## Minimum direct gaps in a set of crystals that contain arsenic

Calculations with PBE0@PBE, run in GPAW, provide the minimum direct gaps of the 13 crystals that contain arsenic listed below. All calculations start from geometries that had been relaxed with r2SCAN. The mean atomic mass given in the table is derived from the composition rather than from the calculations.

| crystal | structure | mean atomic mass (u) | minimum direct gap (eV) |
|---|---|---|---|
| K4ZnAsP | R3m | 46.81 | 2.19 |
| GaAs | wurtzite | 72.32 | 1.87 |
| Rb3Ag3As2 | R-3m | 91.23 | 2.75 |
| GaAs | R-3m | 72.32 | 1.75 |
| AlIn4As4P | Cm | 81.69 | 1.45 |
| Al3SbAs2 | Cm | 58.76 | 2.39 |
| In5As2P3 | Cm | 81.69 | 1.38 |
| Al2AsP | P-4m2 | 39.96 | 2.78 |
| RbCa4AsO3 | P-6m2 | 40.97 | 3.14 |
| LiAsF6 | R-3 | 24.48 | 9.16 |
| B5Sb3As2 | Imm2 | 56.92 | 1.98 |
| Al2GaInSbAs3 | Cm | 73.13 | 1.86 |
| GaAlAs2 | Pmn2_1 | 61.64 | 2.66 |

A larger minimum direct gap is usually accompanied by a lower mean atomic mass in this table. An exception is Rb3Ag3As2 compared with GaAs (wurtzite). Its minimum direct gap is larger: 2.75 eV versus 1.87 eV. Its mean atomic mass is higher: 91.23 u versus 72.32 u. Although the minimum direct gap of Rb3Ag3As2 (2.75 eV) is close to that of Al2AsP (2.78 eV), the two differ markedly in mean atomic mass, with 91.23 u and 39.96 u. Among the crystals in the table, LiAsF6 has the largest minimum direct gap, at 9.16 eV, while In5As2P3 has the smallest, at 1.38 eV.